Below you'll find the maximum atomic spin moment, density and mean nearest-neighbour distance of 9 crystals of three elements. Everything was calculated in VASP at the PBE level. The mean atomic mass is fixed by the formula alone and isn't an output of the calculations.

```
crystal,structure,mean atomic mass (u),max. spin moment of an atom (μB),density (g/cm³),mean nearest-neighbour distance (Å)
Ga2NiO4,R3m,37,1.5,5.862,1.9577
Mn3TeO6,R-3,39,4.5,5.155,2.0105
CrFeB,Fmmm,40,1.1,7.283,2.1446
TaNiO4,Cmmm,51,0.9,7.651,1.9649
Mn4CoNi5,P4/mmm,57,3.6,7.802,2.5060
MnCdS2,C2/m,58,4.2,5.006,2.6382
Mn3SnC,P-4m2,59,2.1,8.083,2.1193
Cr3PtN,Pm-3m,73,0.4,10.748,2.0764
FeCoPt,I4mm,103,2.8,13.189,2.5103
```

- Of all the crystals listed, FeCoPt comes out with the highest density, 13.189 g/cm³, while MnCdS2 has the lowest, 5.006 g/cm³.
- In most cases, a crystal with a higher mean atomic mass also has a higher density.
- One exception is MnCdS2 against CrFeB: MnCdS2 has the higher mean atomic mass (58 u versus 40 u), but its density is lower, 5.006 g/cm³ versus 7.283 g/cm³.
- Compare the volumes per atom: 19.2 Å³ for MnCdS2 and 9.0 Å³ for CrFeB. That difference is the whole reason MnCdS2 comes out less dense, even though its atoms weigh more.
- The 3 crystals that contain oxygen have a mean density of 6.223 g/cm³, the rest 8.685 g/cm³.